Here we give the mean nearest-neighbour distance, formation energy and density of 10 crystals of space group R3m. The values come from optB88-vdW calculations in SIESTA 5.4.2. The mean atomic mass is not a calculated result. It follows from the formula.

```
crystal	mean atomic mass (u)	mean nearest-neighbour distance (Å)	formation energy (eV/atom)	density (g/cm³)
Cr3Fe2O8	30.4	1.91	-1.9429	4.7
GeSiC2	31.2	1.93	0.0797	4.5
B7Sb3P4	40.3	2.06	0.0461	4.5
LiInNCl	42.8	2.33	-0.9228	4.4
Zn4CdSe2S3	62.8	2.39	-0.8744	4.7
Cd7Se3S4	82.3	2.60	-0.7109	5.0
Cd2AsCl	83.8	2.63	-0.4622	4.8
AlIn4As5	86.1	2.62	-0.3009	5.0
AlNiRhIr	95.2	2.49	-0.2478	11.6
GaTlTeSe	120.2	2.72	-0.2359	6.3
```

GeSiC2 has the highest formation energy in the table, 0.0797 eV/atom. Cr3Fe2O8 has the lowest, −1.9429 eV/atom. We see no clear link between the mean atomic mass and the formation energy in these data.